Listed below are 8 crystals that contain selenium with their volume per atom, Young's modulus and density, all calculated with PET-OMat-S using UPET.

| crystal | structure | volume per atom (Å³) | Young's modulus (GPa) | density (g/cm³) |
|---|---|---|---|---|
| Cd6Te2SeS3 | Cm | 29.9 | 39 | 5.110 |
| BiSe | rock salt | 29.0 | 41 | 8.245 |
| CdHgSeS | Ima2 | 28.4 | 42 | 6.195 |
| AlGa2Cd3As3Se3 | Cm | 26.5 | 65 | 5.041 |
| InTlCu2Se4 | P222_1 | 26.0 | 51 | 6.094 |
| TaVTe4Se4 | P2 | 25.6 | 59 | 6.851 |
| MnCu2SnSe2S2 | Fmm2 | 22.3 | 58 | 4.870 |
| Ag4TeSe2S3 | C2/m | 20.7 | 52 | 6.523 |

- Of all entries, AlGa2Cd3As3Se3 has the highest Young's modulus (65 GPa) and Cd6Te2SeS3 the lowest Young's modulus (39 GPa).
- Most crystals with a larger volume per atom show a lower Young's modulus.
- An exception appears when AlGa2Cd3As3Se3 is compared with Ag4TeSe2S3. With a volume per atom of 26.5 Å³ against 20.7 Å³, AlGa2Cd3As3Se3 has the larger volume per atom, while its Young's modulus (65 GPa) is higher than that of Ag4TeSe2S3 (52 GPa).